## Log entry: mean nearest-neighbour distance and surface energy of films with (110) faces

The table holds 12 films with (110) faces with their mean nearest-neighbour distance and surface energy, all calculated with CHGNet 0.3.0 using the chgnet package.

```
crystal       crystal structure    film  mean nearest-neighbour distance (Å)  surface energy (J/m²)
TaTe4(110)               P4/mcc   9.2 Å                               2.8500                   0.01
MgZnSe2(110)             P4/mmm  13.6 Å                               2.6231                   0.12
PbSe(110)             rock salt  19.8 Å                               3.0062                   0.17
CrAu4(110)                 I4/m   4.6 Å                               2.7198                   0.39
GaP(110)            zinc blende   5.8 Å                               2.3429                   0.46
LaSO(110)                  Cmce  10.7 Å                               2.2245                   0.53
Pd(110)                     fcc   7.0 Å                               2.7058                   1.22
NbO(110)                  Pm-3m   6.9 Å                               2.0008                   1.48
Hf(110)                     fcc   9.4 Å                               3.0084                   1.51
FeCo3(110)               P4/mmm   3.5 Å                               2.3779                   1.60
Mo(110)                     bcc  15.7 Å                               2.6961                   1.93
Ta(110)                     bcc   4.7 Å                               2.7449                   1.96
```

Hf(110) has the largest mean nearest-neighbour distance in the table (3.0084 Å), and NbO(110) has the smallest mean nearest-neighbour distance (2.0008 Å). I find no clear relation between the mean nearest-neighbour distance and the surface energy in this table. Similar mean nearest-neighbour distance, different surface energy: CrAu4(110) has 2.7198 Å and 0.39 J/m², Pd(110) has 2.7058 Å and 1.22 J/m².